Calculations with PBEsol in VASP were performed for 9 point defects in crystals that contain aluminium, and the resulting maximum gap near the Fermi level and defect formation energy are collected in the table below.

| crystal | crystal structure | defect | max. gap near the Fermi level (eV) | defect formation energy (eV) |
|---|---|---|---|---|
| LaYAl2O6 | R32 | Al vacancy, cell of 39 atoms | 4.5 | 12.3 |
| GaAlN2 | P3m1 | Ga interstitial, cell of 33 atoms | 1.1 | 9.1 |
| GaAl3N4 | C222 | Ga vacancy, −2.4% biaxial strain in the (110) plane, cell of 31 atoms | 1.9 | 7.6 |
| LiAlH4 | I4_1/a | Al-on-Li antisite, cell of 60 atoms | 2.2 | 3.0 |
| AlGa5As3P3 | Cm | Al-on-P antisite (site 3 of 3), cell of 36 atoms | 0.8 | 2.8 |
| Al2In3As2P3 | R3m | Al-on-In antisite (site 1 of 3), cell of 30 atoms | 0.7 | -0.7 |
| Al7Sb3As4 | R3m | As-on-Sb antisite (site 3 of 3), cell of 42 atoms | 0.5 | -0.8 |
| Al4GaN5 | R3m | Al-on-Ga antisite, cell of 40 atoms | 3.0 | -1.8 |
| ScAl2InN4 | I-4 | Sc-on-In antisite, cell of 32 atoms | 2.7 | -3.1 |

The lowest defect formation energy is obtained for the Sc-on-In antisite in ScAl2InN4, with -3.1 eV, and the highest for the Al vacancy in LaYAl2O6, with 12.3 eV. The maximum gap near the Fermi level and the defect formation energy do not appear to be related in any clear way here. All defects were treated as neutral. Their energies are given for atoms exchanged with the pure elements.